Point defects in crystals that contain lead: maximum shift of a host atom and outward shift of the neighbours

Here we compare 10 point defects in crystals that contain lead by their maximum shift of a host atom and outward shift of the neighbours. Every value comes from a PET-OMat-S calculation in UPET 0.3.1.

```
crystal     crystal structure                                                     defect  max. shift of a host atom (Å)  mean outward shift of neighbours (Å)
Nb6SnPb                  Pm-3                        Pb-on-Nb antisite, cell of 32 atoms                          0.139                                  0.07
CdPbTeSe                  R3m                        Te-on-Cd antisite, cell of 28 atoms                          0.105                                  0.05
SnPb4TeSe4                R3m          Sn-on-Se antisite (site 4 of 4), cell of 30 atoms                          0.119                                  0.00
Ca2PbO4                  Pbam                               Pb vacancy, cell of 27 atoms                          0.324                                  0.28
Sn3PbSe4                Pm-3m                Se vacancy (next to 6 Sn), cell of 31 atoms                          0.070                                 -0.07
Pb4TeSeS2                P2/m  Pb vacancy (next to 3 S, 2 Se and 1 Te), cell of 31 atoms                          0.229                                  0.11
MoPbO4                 I4_1/a                               Pb vacancy, cell of 23 atoms                          0.824                                  0.24
Ta6SnPb                  Pm-3                               Sn vacancy, cell of 31 atoms                          0.098                                 -0.09
Li4ZnRh2Pb                R3m                 Li vacancy (site 4 of 4), cell of 31 atoms                          0.313                                 -0.06
Li4PbSe2I2             P4/mmm                               Se vacancy, cell of 35 atoms                          0.142                                  0.13
```

Between the Se vacancy in Sn3PbSe4, at 0.070 Å, and the Pb vacancy in MoPbO4, at 0.824 Å, lie the maximum shifts of a host atom of all the other crystals. Where the maximum shift of a host atom is larger, the outward shift of the neighbours tends to be larger too. The trend does not hold for the Li vacancy in Li4ZnRh2Pb and the Pb-on-Nb antisite in Nb6SnPb. The maximum shift of a host atom of the Li vacancy in Li4ZnRh2Pb (0.313 Å) exceeds that of the Pb-on-Nb antisite in Nb6SnPb (0.139 Å), while the outward shift of the neighbours of the Li vacancy in Li4ZnRh2Pb (-0.06 Å) is smaller than the 0.07 Å of the Pb-on-Nb antisite in Nb6SnPb.